Density and volume per atom across crystals that contain niobium

For this table we took 7 crystals that contain niobium and ran optPBE-vdW calculations in VASP 6.6.1 to get their density and volume per atom. Unlike the other columns, the mean atomic mass needed no calculation, since the formula fixed it.

| crystal | structure | density (g/cm³) | volume per atom (Å³) | mean atomic mass (u) |
|---|---|---|---|---|
| NbTe2 | R3m | 6.8 | 28.151 | 116.04 |
| NbSe2 | R3m | 6.0 | 23.168 | 83.62 |
| NbSnS4 | P2/m | 4.1 | 22.936 | 56.64 |
| TaNb3S8 | R3m | 4.9 | 20.322 | 59.68 |
| NbS2 | R3m | 4.3 | 20.267 | 52.34 |
| KNbO3 | R3m | 4.5 | 13.376 | 36.00 |
| NbO2 | R3m | 5.4 | 12.788 | 41.63 |

The largest volume per atom in the table belonged to NbTe2 (28.151 Å³), and the smallest volume per atom belonged to NbO2 (12.788 Å³). When we lined up mean atomic mass against volume per atom, the crystals with a higher mean atomic mass mostly had a larger volume per atom too, though not in every case. An exception we marked was TaNb3S8. Its mean atomic mass of 59.68 u was higher than the 56.64 u of NbSnS4, but its volume per atom of 20.322 Å³ came out smaller than the 22.936 Å³ of NbSnS4.